## Gap between filled and empty levels and substitution energy of point defects in crystals that contain carbon from calculation

The gap between filled and empty levels and substitution energy in this table belong to 8 point defects in crystals that contain carbon and result from calculations with PBEsol in CP2K 2026.2.

| crystal | crystal structure | defect | gap between filled and empty levels (eV) | substitution energy (eV) |
|---|---|---|---|---|
| Si3GeC2 | C222_1 | B-doped, cell of 24 atoms | 0.0 | 0.09 |
| GeC3O8 | C2 | Sb-doped, cell of 24 atoms | 0.4 | 0.31 |
| CaMgC2N4 | C2/m | Sr-doped, cell of 32 atoms | 3.4 | 0.52 |
| Sc4C3 | I-43d | Y-doped, cell of 56 atoms | 0.2 | 0.83 |
| SnC | P3m1 | Sb-doped, cell of 30 atoms | 0.0 | 1.70 |
| SiC | R3m | B-doped, cell of 40 atoms | 0.0 | 2.06 |
| AgBC4N4 | P-43m | As-doped, cell of 40 atoms | 0.3 | 2.66 |
| HfSiC2 | P3m1 | La-doped, cell of 48 atoms | 0.3 | 3.25 |

Knowing the gap between filled and empty levels of a crystal here tells you little about its substitution energy.

All defects are neutral, and their energies refer to atoms exchanged with the pure elements.